# Values of band gap and mean nearest-neighbour distance for crystals that contain zinc

We calculated the band gap and mean nearest-neighbour distance of 6 crystals that contain zinc with vdW-DF-cx, using SIESTA, and collected the results in this table. The mean atomic mass column comes straight from the chemical formula, not from the calculations.

```
crystal	structure	mean atomic mass (u)	band gap (eV)	mean nearest-neighbour distance (Å)
MgZn3O4	Amm2	35.56	1.3	1.980
ZnS	R3m	48.72	2.4	2.327
CdZnS2	P-4m2	60.48	1.6	2.407
ZnAu	CsCl type	131.18	0.0	2.699
Zn2AgAu	Heusler	108.90	0.0	2.712
ZnPbTe2	R-3m	131.94	0.0	2.990
```

There is a general tendency here: the mean atomic mass is mostly lower where the band gap is larger. ZnS and MgZn3O4 go against the trend. With 2.4 eV against 1.3 eV, ZnS has the larger band gap, yet its mean atomic mass of 48.72 u is higher than the 35.56 u of MgZn3O4.